Calculated minimum direct gaps for crystals that contain selenium

9 crystals that contain selenium were calculated with PBE+D3 in Quantum ESPRESSO. The table gives their minimum direct gaps. The calculations used structures previously relaxed with PBE+D3(BJ). Mean atomic mass comes from the formula, not from the calculations.

```
crystal	mean atomic mass (u)	minimum direct gap (eV)
SiSe2 (Ibam)	62.0	1.754
K4SrSe2F2 (P4/mmm)	48.9	1.312
SnSeS (C2/m)	76.6	1.026
Sn2SeS3 (P3m1)	68.8	1.015
Hg3SeS2 (C2)	124.1	0.867
SrSe2 (I4/mmm)	81.9	0.701
Ga3InSe4 (P3m1)	80.0	0.525
Bi2Te2Se (R3m)	150.4	0.365
As2Te2Se (R-3m)	96.8	0.239
```

The minimum direct gap is largest for SiSe2 at 1.754 eV and smallest for As2Te2Se at 0.239 eV. Crystals with a higher mean atomic mass mostly have a smaller minimum direct gap. The trend breaks for Hg3SeS2 and Ga3InSe4. Although the mean atomic mass of Hg3SeS2 is higher, at 124.1 u against 80.0 u, its minimum direct gap of 0.867 eV is larger than the 0.525 eV of Ga3InSe4.